Data on crystals of space group Pnnm: formation energy and effective electron mass

The values in this table are calculated formation energy and effective electron mass for 6 crystals of space group Pnnm, obtained with PBE as implemented in Quantum ESPRESSO 7.5. The column of mean atomic mass is derived from the formula alone and involves no calculation.

| crystal | formation energy (eV/atom) | electron mass (mₑ) | mean atomic mass (u) |
|---|---|---|---|
| Ga2SiO5 | -2.17 | 0.4 | 30.9 |
| AlGaCu2O4 | -1.66 | 0.5 | 36.0 |
| AlInCu2O4 | -1.52 | 0.6 | 41.6 |
| RuAs2 | -0.37 | 0.8 | 83.6 |
| CaLi4B2O6 | -2.45 | 0.6 | 14.3 |
| InS | -0.52 | 0.4 | 73.4 |

RuAs2 has the highest formation energy, -0.37 eV/atom, while CaLi4B2O6 has the lowest, -2.45 eV/atom. The order by mean atomic mass and the order by formation energy agree without exception.